We calculate the maximum atomic spin moments of 12 crystals of two elements with HSE06, running the unnamed code, and collect the results in this table. All structures use geometries that r2SCAN relaxed beforehand. The mean atomic mass does not come from the calculations. It follows directly from the formula.

\begin{tabular}{lrr}
\hline
crystal & max. spin moment of an atom (μB) & mean atomic mass (u) \\
\hline
CrTe (NiAs type) & 3.934 & 89.8 \\
Mn5B2 (C2/c) & 3.533 & 42.3 \\
VAu (P4/nmm) & 1.107 & 124.0 \\
VO2 (Pbca) & 0.858 & 27.6 \\
VO2 (P4\_2/mnm) & 0.893 & 27.6 \\
Fe3Pt (Cu3Au type) & 3.280 & 90.7 \\
MoP2 (Pa-3) & 2.095 & 52.6 \\
FeGe (P2\_13) & 2.680 & 64.2 \\
Cu4O3 (I4\_1/amd) & 0.725 & 43.2 \\
MnB2 (P6/mmm) & 3.468 & 25.5 \\
MnO2 (P4\_2nm) & 2.536 & 29.0 \\
V3Cu (Pm-3n) & 0.668 & 54.1 \\
\hline
\end{tabular}

At 3.934 μB, the maximum atomic spin moment of CrTe is the largest in the table. V3Cu sits at the other end with 0.668 μB. The mean atomic mass varies without any clear dependence on the maximum atomic spin moment. The 4 crystals that contain vanadium have a mean maximum atomic spin moment of 0.881 μB. The others average 2.781 μB.